### Computed longitudinal speed of sound, formation energy, minimum direct gap and bulk modulus of crystals of space group Cmm2

The table below lists the longitudinal speed of sound, formation energy, minimum direct gap and bulk modulus of 9 crystals of space group Cmm2, calculated with PBEsol in GPAW.

```
crystal      longitudinal speed of sound (km/s)  formation energy (eV/atom)  minimum direct gap (eV)  bulk modulus (GPa)
Al3GaSb2As2                                 4.9                       -0.23                    0.478                  61
TaCu3As2I2                                  2.9                       -0.08                    0.808                  32
Zn3CdSe2S2                                  4.5                       -0.69                    1.207                  67
Zn3SnSe2S2                                  3.9                       -0.54                    1.511                  50
Zn3PbSe2S2                                  3.4                       -0.55                    1.543                  48
Ti2GeSnO8                                   8.2                       -2.38                    1.584                 222
MgZn3Se2S2                                  4.9                       -0.87                    1.731                  66
Si2GeSnO8                                   8.9                       -2.17                    2.376                 248
Hf2GeSnO8                                   6.7                       -2.57                    2.439                 219
```

- As a rule, where the longitudinal speed of sound was higher, the bulk modulus was higher too.
- The trend did not hold for Al3GaSb2As2 compared with Zn3CdSe2S2. Although Al3GaSb2As2 had the higher longitudinal speed of sound (4.9 km/s versus 4.5 km/s), its bulk modulus (61 GPa) was lower than that of Zn3CdSe2S2 (67 GPa).
- The mean bulk modulus was 230 GPa among the 3 crystals that contain germanium and 54 GPa among the rest.

These calculations did not establish whether every crystal listed could be made. Some of them existed only on paper.